The table below lists the transverse speed of sound, shear modulus and lattice parameter a of 19 crystals with the rock-salt structure, all calculated with PET-OMat-S in UPET 0.3.1.

```
crystal  transverse speed of sound (km/s)  shear modulus (GPa)  a (Å)
CrN                                   4.7                  136   4.13
LuN                                   3.4                  135   4.75
TaP                                   2.6                   73   5.06
CdO                                   2.3                   43   4.78
LiH                                   7.0                   40   4.00
ZnSe                                  2.3                   33   5.38
CdS                                   2.4                   33   5.50
CdSe                                  2.1                   30   5.75
SiSb                                  2.2                   26   5.64
LaBi                                  1.7                   23   6.66
SnTe                                  1.8                   21   6.40
CdTe                                  1.7                   20   6.14
GeSb                                  1.7                   19   5.83
InAs                                  1.6                   18   5.75
NaH                                   3.5                   18   4.83
RbF                                   1.9                   14   5.74
KH                                    2.7                   10   5.70
CsF                                   1.5                   10   6.12
TlI                                   1.0                    6   7.12
```

The lattice parameter a and the shear modulus tend to move in opposite directions: a larger lattice parameter a mostly goes with a lower shear modulus. Compare LaBi with KH. The lattice parameter a is 6.66 Å for LaBi and 5.70 Å for KH, so LaBi has the larger lattice parameter a, but its shear modulus is higher: 23 GPa against 10 GPa.